### Effective hole mass and effective electron mass of crystals that contain yttrium

The table below lists the effective hole mass and effective electron mass of 11 crystals that contain yttrium, all calculated with PBEsol in GPAW.

```
crystal,structure,hole mass (mₑ),electron mass (mₑ)
LuY3Pt4Sb4,P-43m,0.091,0.05
YScAl2N4,Cmmm,0.264,0.22
YInPb2Se5,Cmc2_1,0.409,0.26
Na2YTe2F,Cmmm,0.642,0.33
Ca2YInSe5,Cmc2_1,0.721,0.39
YAlO3,P6_3/mmc,1.156,0.40
Y3AlO6,Cm,2.656,0.44
YScAl2In2N6,P3m1,0.692,0.52
Y2SeO2,P-3m1,0.617,0.62
Y3TaO7,C222_1,1.841,1.11
Y4Hf2TiSnO14,C2/m,1.066,1.38
```

Comparing the columns, crystals with a larger effective electron mass mostly have a larger effective hole mass as well. An exception appears with Y2SeO2 and Ca2YInSe5. Although Y2SeO2 has the larger effective electron mass (0.62 mₑ against 0.39 mₑ), its effective hole mass of 0.617 mₑ is smaller than the 0.721 mₑ of Ca2YInSe5. The mean effective electron mass is 0.79 mₑ for the 5 crystals that contain oxygen and 0.29 mₑ for those that do not.